# Crystals with the Heusler structure: elastic constant C12, minimum optical phonon frequency, lattice parameter a and elastic constant C11

For 16 crystals with the Heusler structure, elastic constant C12, minimum optical phonon frequency, lattice parameter a and elastic constant C11 were computed at the PBEsol level using VASP and are summarized in the table.

```
crystal  C12 (GPa)  min. optical phonon at Γ (cm⁻¹)  a (Å)  C11 (GPa)
RuWSi2      190.47                            115.6  5.947        382
TaFe2W      232.78                            154.5  6.003        318
AlGaCo2     161.94                            229.2  5.661        272
Zn2RhRu     184.67                            143.3  5.961        243
PaInRu2     175.04                            100.0  6.603        223
MnW2Si      289.17                            148.4  6.018        218
LiCo2Sn     112.36                            200.0  5.853        203
HfInPd2     154.92                             91.7  6.498        186
HfZnCu2     129.88                            144.3  6.086        178
ScAlCu2      95.82                            116.9  6.133        163
LiAl2Pd      95.29                            198.8  6.048        152
ZnPd2Bi     118.32                             94.3  6.503        143
LiGa2Pt     110.13                            136.0  6.088        136
ScInAu2     114.43                             72.8  6.686        133
LiLuCu2      65.13                             91.5  6.361         79
KNa2P        16.87                            126.5  7.163         42
```

The data show a general trend of elastic constant C11 rising with elastic constant C12. MnW2Si deviates from this trend: its elastic constant C12 (289.17 GPa) exceeds that of AlGaCo2 (161.94 GPa), yet its elastic constant C11 (218 GPa) is lower than that of AlGaCo2 (272 GPa).